Calculated density of states near the Fermi level, change in volume per atom and distance to the site's neighbours of germanium-doped crystals

Using VASP 6.6.1 at the r2SCAN level, we calculated the density of states near the Fermi level, change in volume per atom and distance to the site's neighbours of 10 germanium-doped crystals. The results are tabulated below.

| crystal | crystal structure | defect | DOS within 0.4 eV of the Fermi level (states/eV per atom) | change in volume (%) | mean distance to neighbours (Å) |
|---|---|---|---|---|---|
| Co3Si | P6_3/mmc | Ge-doped, cell of 24 atoms | 1.09 | 0.963 | 2.4590 |
| NbCrAlC | P6_3mc | Ge-doped, cell of 32 atoms | 0.59 | 3.882 | 2.4321 |
| Ti2TaNbSi4 | Pmmm | Ge-doped, cell of 32 atoms | 0.45 | 0.616 | 2.8585 |
| NiPt4Mo2Si5 | Pm | Ge-doped, cell of 24 atoms | 0.43 | 0.589 | 2.6196 |
| PdPtSi | I-4m2 | Ge-doped, cell of 24 atoms | 0.41 | 0.923 | 2.5147 |
| Nb2AlC | P6_3/mmc | Ge-doped, cell of 32 atoms | 0.35 | −0.221 | 2.9724 |
| PdSi | P2_13 | Ge-doped, cell of 32 atoms | 0.35 | 0.751 | 2.8419 |
| Hf2SiAs3 | P-4m2 | Ge-doped, cell of 24 atoms | 0.28 | −0.273 | 2.6859 |
| Ir2Si3 | P-3m1 | Ge-doped, cell of 30 atoms | 0.22 | 0.773 | 2.5510 |
| YIn3N4 | Pm-3m | Ge-doped, cell of 32 atoms | 0.20 | 4.852 | 2.5836 |

As a rule, though not in every case, the change in volume per atom is smaller where the distance to the site's neighbours is larger. The tendency does not hold for Ge-doped Ti2TaNbSi4 and Ge-doped Hf2SiAs3. The distance to the site's neighbours is 2.8585 Å for Ge-doped Ti2TaNbSi4 and 2.6859 Å for Ge-doped Hf2SiAs3, while the change in volume per atom is 0.616 % and −0.273 % respectively, so the change in volume per atom of Ge-doped Ti2TaNbSi4 is larger.